Effective electron mass and minimum direct gap of crystals that contain sodium from calculation

Below are 10 crystals that contain sodium. Their effective electron mass and minimum direct gap come from GLLB-SC calculations carried out in GPAW. A relaxation with PBEsol preceded these calculations and fixed the structures. Unlike the other columns, the mean atomic mass comes directly from the formula, not from the calculations.

```
crystal	structure	electron mass (mₑ)	mean atomic mass (u)	minimum direct gap (eV)
NaCoO2	R-3m	1.43	28.48	2.59
NaSbF6	Fm-3m	1.35	32.34	9.31
NaPF6	Fm-3m	0.86	20.99	13.03
NaNbO3	R3m	0.79	32.78	5.37
NaNbO3	Amm2	0.60	32.78	5.08
Na2SiO3	Cmc2_1	0.54	20.34	8.22
NaSbO3	R-3	0.51	38.55	5.78
NaAlTe2	I4/mcm	0.32	76.29	2.70
NaSbTe2	R-3m	0.17	99.99	1.72
Na3Sb	P6_3/mmc	0.15	47.68	1.94
```

Of all entries, NaCoO2 has the largest effective electron mass (1.43 mₑ) and Na3Sb has the smallest (0.15 mₑ). A higher mean atomic mass tends to go with a smaller effective electron mass in this table. NaSbF6 and Na2SiO3 go against this tendency: NaSbF6 has the higher mean atomic mass (32.34 u against 20.34 u), yet its effective electron mass, 1.35 mₑ, is larger than that of Na2SiO3, 0.54 mₑ. With mean atomic masses of 32.34 u and 32.78 u, NaSbF6 and NaNbO3 (Amm2) are almost equal in this respect. Their effective electron masses, 1.35 mₑ and 0.60 mₑ, are not.